For 10 bismuth-doped crystals, the substitution energy and maximum gap near the Fermi level were calculated with r2SCAN, using GPAW 26.7.0. The results are given in the following table.

```
crystal    crystal structure                      defect  substitution energy (eV)  max. gap near the Fermi level (eV)
Ge2TeSe                  R3m  Bi-doped, cell of 28 atoms                      1.04                               0.397
Si2Sn                  I-4m2  Bi-doped, cell of 30 atoms                      1.27                               0.419
B5Sb2AsP2                R3m  Bi-doped, cell of 30 atoms                      1.30                               0.462
Be4Te3Se               P-43m  Bi-doped, cell of 32 atoms                      2.59                               1.711
BAs              zinc blende  Bi-doped, cell of 54 atoms                      2.63                               1.296
SnC              zinc blende  Bi-doped, cell of 32 atoms                      2.64                               0.510
WSnO5                     C2  Bi-doped, cell of 28 atoms                      3.02                               0.775
GeSnO4               P-42_1m  Bi-doped, cell of 24 atoms                      3.63                               0.663
SrO                rock salt  Bi-doped, cell of 32 atoms                      6.26                               3.400
Zr3TiO8                I-42m  Bi-doped, cell of 24 atoms                      8.83                               2.265
```

- A larger maximum gap near the Fermi level mostly goes together with a higher substitution energy in this table.
- Against the tendency, Bi-doped Be4Te3Se shows a larger maximum gap near the Fermi level than Bi-doped GeSnO4 (1.711 eV against 0.663 eV) together with a lower substitution energy (2.59 eV against 3.63 eV).
- The maximum gap near the Fermi level ranges from 0.397 eV for Bi-doped Ge2TeSe to 3.400 eV for Bi-doped SrO.
- The mean maximum gap near the Fermi level is 0.592 eV among the 4 crystals that contain tin and 1.589 eV among the remainder.